Maximum atomic spin moment and degree of spin polarisation near the Fermi level across crystals of two elements

The table collects PW91 results from GPAW 26.7.0 for the maximum atomic spin moment and degree of spin polarisation near the Fermi level of 7 crystals of two elements. We use crystal structures that were previously relaxed with PBE. We take the mean atomic mass from the formula, so it does not depend on the calculations.

| crystal | structure | max. spin moment of an atom (μB) | mean atomic mass (u) | degree of spin polarisation (%) |
|---|---|---|---|---|
| MnSi | P2_13 | 0.979 | 41.51 | 49.39 |
| FeS | zinc blende | 0.505 | 43.95 | 25.09 |
| Fe7Co | Cmmm | 2.467 | 56.23 | 23.35 |
| ZrNi5 | F-43m | 0.266 | 64.11 | 21.94 |
| Fe7Pt | Cmmm | 2.650 | 73.25 | 5.07 |
| FePt2 | I4/mmm | 2.970 | 148.67 | 31.23 |
| CrAu4 | I4/m | 3.347 | 167.98 | 27.26 |

The data show a broad trend in which the maximum atomic spin moment is larger where the mean atomic mass is higher. ZrNi5 departs from this trend: its mean atomic mass is higher than that of MnSi (64.11 u against 41.51 u), yet its maximum atomic spin moment is smaller (0.266 μB against 0.979 μB). The maximum atomic spin moment ranges from 0.266 μB for ZrNi5 to 3.347 μB for CrAu4.